Results for crystals that contain cobalt: product of resistivity and mean free path and c-axis Drude plasma energy

For 10 crystals that contain cobalt, we calculated product of resistivity and mean free path and c-axis Drude plasma energy with PBEsol as implemented in the unnamed code, and the results are collected below.

\begin{tabular}{lrr}
\hline
crystal & resistivity × mean free path (×10⁻¹⁶ Ω m²) & c-axis Drude plasma energy (eV) \\
\hline
CoAs (NiAs type) & 8.2 & 5.19 \\
Ta2Co (I4/mcm) & 12.4 & 3.66 \\
Al3CoCu (P3m1) & 15.3 & 3.81 \\
CaCo2Ge2 (I4/mmm) & 16.7 & 4.53 \\
Ta2Al3Co (R-3m) & 12.8 & 3.67 \\
Al2CoRu (P4/mmm) & 9.8 & 4.80 \\
TaAlCoPt (P4mm) & 12.9 & 4.05 \\
NbCo2Ru (P4/mmm) & 6.4 & 5.88 \\
Al3Co2Ag (P4/mmm) & 12.3 & 4.89 \\
Al3CoNiPt (P4mm) & 12.1 & 5.27 \\
\hline
\end{tabular}

The c-axis Drude plasma energy runs from 3.66 eV for Ta2Co up to 5.88 eV for NbCo2Ru. As a rule, crystals with a higher c-axis Drude plasma energy here have a smaller product of resistivity and mean free path, though not every pair follows it. The tendency does not hold for CaCo2Ge2 compared with Ta2Co. Although the c-axis Drude plasma energy of CaCo2Ge2 is higher, at 4.53 eV against 3.66 eV, its product of resistivity and mean free path of 16.7 ×10⁻¹⁶ Ω m² is larger than the 12.4 ×10⁻¹⁶ Ω m² of Ta2Co.